### Table of calculated mean nearest-neighbour distance and energy above the bulk for sheets that contain hafnium

The table lists the calculated mean nearest-neighbour distance and energy above the bulk of 9 sheets that contain hafnium. All values were obtained with PBE+D3(BJ) in the unnamed code.

| crystal | form | mean nearest-neighbour distance (Å) | energy above the bulk (J/m²) |
|---|---|---|---|
| ZrHfS4 | 2 layers | 2.545 | 0.42 |
| Hf2Se3S3 | 3 layers | 2.450 | 0.44 |
| HfPt2S6 | 2 layers | 2.413 | 0.45 |
| ZrHfSnSe6 | 2 layers | 2.685 | 0.40 |
| Zr3Hf2S10 | 2 layers | 2.549 | 0.43 |
| Zr3HfS8 | single layer | 2.552 | 0.41 |
| Hf4Se3S5 | 2 layers | 2.572 | 0.45 |
| Hf3Se2S4 | 2 layers | 2.563 | 0.42 |
| Zr2HfSe6 | 4 layers | 2.673 | 0.47 |

The mean nearest-neighbour distance does not follow the energy above the bulk in any clear way for these crystals.